The minimum optical phonon frequency, elastic constant C11 and elastic constant C13 of crystals that contain copper

This section records the minimum optical phonon frequency, elastic constant C11 and elastic constant C13 calculated for 10 crystals that contain copper. All values came from PET-OMat-S calculations carried out in UPET 0.3.1.

```
crystal     structure  min. optical phonon at Γ (cm⁻¹)  C11 (GPa)  C13 (GPa)
GaCoCu2          P4mm                              146        148        133
MgCu4O5         I-4m2                               66        188        126
CoCuRu2         P-6m2                               93        391        116
MnCu3          P4/mmm                              130        157        111
Ni3CuAg2         P3m1                               24        212         90
Mn2Cu2SbAs       P4mm                               93        151         66
AlGaCu           R-3m                               61        132         60
InNi3CuAg       P-6m2                              −81        153         57
ScCuSe2         I-42d                               49         65         55
Cs4CuRhC4       P-3m1                               36         31          6
```

Crystals with a higher minimum optical phonon frequency tended to have a higher elastic constant C13 as well. One exception was MnCu3, whose minimum optical phonon frequency of 130 cm⁻¹ was higher than the 66 cm⁻¹ of MgCu4O5, while its elastic constant C13, 111 GPa, was lower than that of MgCu4O5, 126 GPa. The minimum optical phonon frequency ranged from −81 cm⁻¹ for InNi3CuAg to 146 cm⁻¹ for GaCoCu2.

Negative entries in the phonon table marked imaginary frequencies. Where one appeared, the structure was not stable in the form that had been computed. It should be kept in mind that calculations of this kind did not establish that each crystal could be prepared, and some existed only in theory.